For 6 crystals of space group P3m1 that contain platinum, the Fermi velocity and density of states near the Fermi level were calculated with LDA using FLEUR MaX-R8.1, and the results are collected in the following table. Before these calculations, all structures were relaxed with PBEsol. Unlike the other columns, the mean atomic mass is not calculated but follows directly from the formula.

| crystal | mean atomic mass (u) | mean Fermi velocity (×10⁵ m/s) | DOS within 0.2 eV of the Fermi level (states/eV per atom) |
|---|---|---|---|
| Al2CuPt | 78.1 | 6.9 | 0.4 |
| FeNiPt | 103.2 | 3.8 | 0.9 |
| CoCuPt | 105.9 | 3.6 | 0.9 |
| CoNiPt | 104.2 | 3.2 | 1.2 |
| FeCoPt | 103.3 | 2.6 | 1.3 |
| MnFePt | 102.0 | 2.1 | 1.6 |

With 6.9 ×10⁵ m/s, Al2CuPt shows the highest Fermi velocity of the set, whereas MnFePt, at 2.1 ×10⁵ m/s, shows the lowest Fermi velocity. A tendency can be seen for the Fermi velocity to be lower in crystals whose density of states near the Fermi level is higher. The 3 crystals that contain iron have a mean Fermi velocity of 2.8 ×10⁵ m/s, the others one of 4.6 ×10⁵ m/s.